# Calculated formation energy and density of crystals that contain indium

Each of the 11 crystals that contain indium in the table was calculated with PBEsol using VASP, and the columns give their formation energy and density.

| crystal | structure | formation energy (eV/atom) | density (g/cm³) |
|---|---|---|---|
| GaInP2 | Pmn2_1 | -0.27 | 4.5 |
| Al3In3Sb4As2 | P3m1 | -0.14 | 4.9 |
| Sc9AlIn2N12 | C2/m | -1.62 | 5.1 |
| AlIn5SbAs3P2 | Cm | -0.19 | 5.1 |
| In8Sb4AsP3 | P3m1 | -0.08 | 5.4 |
| GaIn4SbAs4 | I-4m2 | -0.16 | 5.6 |
| Sc4AlGaIn2N8 | Fmm2 | -1.11 | 5.8 |
| In2TeS2 | I4/mmm | -0.10 | 6.1 |
| AlIn2As3 | P-3m1 | -0.11 | 6.3 |
| In5Hg | P-6m2 | 0.00 | 8.5 |
| In2CuAg3Au2 | Pmm2 | 0.03 | 11.9 |

As a rule, though not always, a crystal with a higher density also has a higher formation energy. Sc4AlGaIn2N8 and Al3In3Sb4As2 go against this trend. Sc4AlGaIn2N8 has the higher density of the two (5.8 g/cm³ against 4.9 g/cm³), yet its formation energy, -1.11 eV/atom, is lower than that of Al3In3Sb4As2, -0.14 eV/atom. These results say nothing about whether all of the crystals can be made. A number of them exist only on paper.